Each row is one of 7 films that contain tungsten, with its calculated surface energy, density of states near the Fermi level and work function. The method was LDA, and the program was Quantum ESPRESSO.

```
crystal         crystal structure    film  surface energy (J/m²)  DOS within 0.2 eV of the Fermi level (states/eV per atom)  work function (eV)
TaWMo(100)                   Fmm2   4.7 Å                  3.908                                                      1.396               4.309
W2Mo(10-10)                 P-3m1  15.4 Å                  3.773                                                      0.598               4.596
NbW2CN2(11-20)              P-6m2   8.7 Å                  3.414                                                      0.368               4.777
TiTaWMo(010)                 Cmm2   4.5 Å                  2.825                                                      1.055               4.893
WMoC2S2(010)                   Cm   5.6 Å                  0.147                                                      0.476               5.516
RuWN2(11-20)                 P3m1   8.5 Å                  1.742                                                      0.527               4.870
TiWCN(11-20)                 P3m1   8.6 Å                  3.588                                                      0.670               4.452
```

The highest surface energy belongs to TaWMo(100) (3.908 J/m²), and the lowest surface energy to WMoC2S2(010) (0.147 J/m²). Where the surface energy is higher, the work function is mostly smaller. W2Mo(10-10) breaks the tendency. With 3.773 J/m², its surface energy is higher than the 3.588 J/m² of TiWCN(11-20). Its work function of 4.596 eV is larger than the 4.452 eV of TiWCN(11-20).